**Computed mean nearest-neighbour distance and surface energy for a set of films with (001) faces that contain nitrogen**

Listed below are 11 films with (001) faces that contain nitrogen, each with its mean nearest-neighbour distance and surface energy as calculated with SevenNet-l3i5 in SevenNet.

```
crystal	crystal structure	film	mean nearest-neighbour distance (Å)	surface energy (J/m²)
GdN(001)	rock salt	10.0 Å	2.3775	0.79
YN(001)	rock salt	9.8 Å	2.3692	0.91
InN(001)	rock salt	7.0 Å	2.3150	0.62
ZrN(001)	rock salt	6.9 Å	2.2504	1.22
ScN(001)	rock salt	18.1 Å	2.2267	1.12
Hf2NbN3(001)	Immm	14.2 Å	2.2165	2.25
HfTi2N3(001)	Immm	18.3 Å	2.1306	2.40
Sc2AlN3(001)	Immm	4.6 Å	2.0878	2.37
Hf2N2O(001)	C2/c	7.2 Å	2.0511	1.32
ZrTi4N5(001)	Immm	7.6 Å	2.0437	2.53
TiN(001)	rock salt	4.2 Å	1.9882	1.28
```

As a rule, the mean nearest-neighbour distance tends to be smaller where the surface energy is higher. One exception is HfTi2N3(001): its surface energy is higher than that of TiN(001) (2.40 J/m² against 1.28 J/m²), yet its mean nearest-neighbour distance, 2.1306 Å, is larger than that of TiN(001), 1.9882 Å. Between TiN(001) and GdN(001) lies the full spread in mean nearest-neighbour distance, from 1.9882 Å to 2.3775 Å.